## Density, Fermi velocity and bulk modulus of crystals that contain mercury

In this example we look at 9 crystals that contain mercury. For each of them the table gives the density, Fermi velocity and bulk modulus, all calculated with r2SCAN using VASP 6.6.1.

```
crystal   structure  density (g/cm³)  mean Fermi velocity (×10⁵ m/s)  bulk modulus (GPa)
YHg            R-3m            8.630                            6.10               60.40
Ti3Hg    Cu3Au type            8.152                            2.25              124.98
HgTe      rock salt            9.633                            7.81               53.56
CdHgS2       P4/mmm            7.542                            4.83               80.03
LaTlHg2     Heusler           11.552                            6.06               55.29
NiHg         P4/mmm           14.154                            5.63              140.27
HgCdTe2      P4/mmm            8.350                            6.33               53.63
SrHg      CsCl type            7.657                            6.65               32.27
TaHg3    Cu3Au type           16.287                            6.20              125.14
```

If we sort the table by bulk modulus, NiHg comes out on top with 140.27 GPa, and SrHg sits at the bottom with 32.27 GPa. In most cases, the crystal with the higher Fermi velocity of a pair is also the one whose bulk modulus is lower, so one property tends to fall as the other rises. We should not expect the rule to hold for every pair. For NiHg and Ti3Hg, the Fermi velocity values are 5.63 ×10⁵ m/s and 2.25 ×10⁵ m/s, so NiHg has the higher one, but the bulk modulus values are 140.27 GPa and 124.98 GPa, and the bulk modulus of NiHg is higher. The tendency also fails for TaHg3 compared with CdHgS2. Here TaHg3 is the crystal with the higher Fermi velocity (6.20 ×10⁵ m/s versus 4.83 ×10⁵ m/s), and still its bulk modulus is higher, since it comes to 125.14 GPa, whereas CdHgS2 has 80.03 GPa. Two crystals can be alike in one property and quite different in another. YHg and TaHg3 have nearly the same Fermi velocity, 6.10 ×10⁵ m/s and 6.20 ×10⁵ m/s, but their bulk modulus differs clearly, at 60.40 GPa and 125.14 GPa.